# Crystals of three elements and their calculated volume per atom and Fermi velocity

The following table presents calculated values of the volume per atom and Fermi velocity for 15 crystals of three elements. The calculations were performed in Quantum ESPRESSO with PBEsol.

```
crystal	volume per atom (Å³)	mean Fermi velocity (×10⁵ m/s)
CuIrMo2 (Pmm2)	14.0	3.958
CoNiPd2 (P2/m)	12.8	2.506
LaGaCd (P-6m2)	24.3	3.794
InAsN2 (P-4m2)	14.4	6.350
InPtSn (half-Heusler)	21.9	10.502
Mn2AlCu (Pmmm)	12.4	3.146
BaZn2Ni (R3m)	21.7	4.575
HfCo2Sn (Heusler)	14.7	2.713
CrCoCu (Imm2)	10.7	2.497
AlCoPt (I4mm)	12.7	2.634
CdAgSb (half-Heusler)	23.4	9.184
ScTaPt2 (Amm2)	16.8	3.309
Hg2SeS (P4/mmm)	21.6	6.223
Zn2NiAu (Heusler)	13.4	8.318
NbVN2 (P-6m2)	9.6	2.460
```

As a general tendency, rather than a rule, the crystals with a larger volume per atom are also those with a higher Fermi velocity. LaGaCd departs from this tendency: its volume per atom is larger than that of Zn2NiAu (24.3 Å³ against 13.4 Å³), yet its Fermi velocity is lower (3.794 ×10⁵ m/s against 8.318 ×10⁵ m/s). The volume per atom ranges from 9.6 Å³ for NbVN2 to 24.3 Å³ for LaGaCd.